For 12 crystals that contain potassium, the band gaps given below were calculated with LDA using CP2K. All structures were taken after a relaxation with PBEsol. Only the mean atomic mass is taken from the formula. The other values are calculated.

| crystal | structure | band gap (eV) | mean atomic mass (u) |
|---|---|---|---|
| KInTe2 | I4/mcm | 0.81 | 102.28 |
| KTlCl2 | P-3m1 | 3.36 | 78.59 |
| KTiSe2 | R3m | 0.00 | 61.23 |
| K5SnAs3 | P2_1/c | 0.56 | 59.89 |
| K3Cu3As2 | R-3m | 1.20 | 57.22 |
| K2Na2I2O | I4/mmm | 1.26 | 56.28 |
| K3As5O9 | P31m | 2.80 | 37.41 |
| KLaTi2O6 | I-42m | 1.85 | 36.97 |
| KVCuN2 | P-4m2 | 0.00 | 36.32 |
| KScZr2O6 | P4/mmm | 1.60 | 36.25 |
| KFeF3 | P4/mmm | 0.00 | 30.39 |
| K2CaZnF6 | P4/mmm | 4.46 | 29.76 |

No clear link between band gap and mean atomic mass can be seen in these values.